Crystals that contain copper: Fermi velocities

Calculated values (LDA, GPAW 26.7.0) of the Fermi velocities are tabulated for 8 crystals that contain copper. Prior to these calculations, all structures had been relaxed with PBE. Unlike the other columns, the mean atomic mass is fixed by the formula.

```
crystal             mean atomic mass (u)  mean Fermi velocity (×10⁵ m/s)
CuPd (CsCl type)                      85                            3.64
Cu3Pd (Cu3Au type)                    74                            6.61
ZnNiCuPd (F-43m)                      74                            6.92
TiCoCuPd (P4mm)                       69                            2.60
Ti2CuAg (P4mm)                        67                            3.85
NiCu (Cmmm)                           61                            3.29
NiCu (P4/mmm)                         61                            2.79
TiCoNiCu (P4mm)                       57                            1.98
```

Where the Fermi velocity is higher, the mean atomic mass is mostly higher too. NiCu (Cmmm) and TiCoCuPd run against this. NiCu (Cmmm) has the higher Fermi velocity (3.29 ×10⁵ m/s against 2.60 ×10⁵ m/s), but its mean atomic mass, 61 u, is lower than the 69 u of TiCoCuPd. ZnNiCuPd has the highest Fermi velocity (6.92 ×10⁵ m/s) and TiCoNiCu the lowest Fermi velocity (1.98 ×10⁵ m/s).